Computed effective hole mass, effective electron mass and electronic permittivity for crystals of four elements

In this table, 9 crystals of four elements appear with their effective hole mass, effective electron mass and electronic permittivity. None of the numbers were measured. All were calculated with EV93 in VASP. For the crystal structures, a prior relaxation with r2SCAN was used.

```
crystal             hole mass (mₑ)  electron mass (mₑ)  electronic relative permittivity
Mg2AlGa3O8 (Cm)                2.3                0.31                               3.4
Ti2SiGeO8 (I-4m2)              2.1                3.98                               5.8
MgCdSnS3 (P3m1)                0.6                0.30                               9.2
CuAgBi2O4 (P-6m2)              1.8                0.47                               6.1
Zn2AlCuTe4 (I-42m)             0.3                0.14                               8.4
Mg2AlCuTe4 (I-42m)             0.6                0.20                               6.7
SiGeSn2O8 (I-4m2)              2.9                0.25                               3.9
Mg2Al3GaO8 (Cm)                2.4                0.36                               3.1
Mg2CdSeS2 (Cmc2_1)             0.8                0.28                               4.4
```

The largest effective hole mass in the table belongs to SiGeSn2O8, at 2.9 mₑ, and the smallest to Zn2AlCuTe4, at 0.3 mₑ. Sorting by electronic permittivity brings out a trend: the effective hole mass is mostly smaller where the electronic permittivity is higher, even if not in every case. For Ti2SiGeO8 and Mg2CdSeS2 the tendency is reversed: electronic permittivity 5.8 against 4.4, effective hole mass 2.1 mₑ against 0.8 mₑ, so Ti2SiGeO8 has the higher electronic permittivity but the larger effective hole mass.